For 13 crystals with the zinc-blende structure, the band gaps were calculated with PBEsol+D3(BJ). The calculations were run in GPAW 26.7.0, and the results are collected in the table below. The crystal structures had been relaxed with PBEsol before these calculations. The mean atomic mass is determined by the formula and does not depend on the calculations.

| crystal | band gap (eV) | mean atomic mass (u) |
|---|---|---|
| InSb | 0.0 | 118.29 |
| ZnTe | 1.3 | 96.49 |
| CdSe | 0.5 | 95.69 |
| InP | 0.6 | 72.90 |
| CdS | 1.0 | 72.23 |
| ZnSe | 1.3 | 72.18 |
| GaP | 1.5 | 50.35 |
| ZnS | 2.1 | 48.72 |
| GaN | 1.8 | 41.87 |
| AlP | 1.5 | 28.98 |
| AlN | 3.2 | 20.49 |
| BeO | 7.4 | 12.51 |
| BN | 4.3 | 12.41 |

The band gap ranges from 0.0 eV for InSb to 7.4 eV for BeO. The band gap and the mean atomic mass tend to move in opposite directions. ZnTe and InP run against this tendency. ZnTe has the larger band gap (1.3 eV against 0.6 eV), yet its mean atomic mass is higher (96.49 u against 72.90 u).

Band gaps calculated with PBEsol+D3(BJ) are usually smaller than measured ones.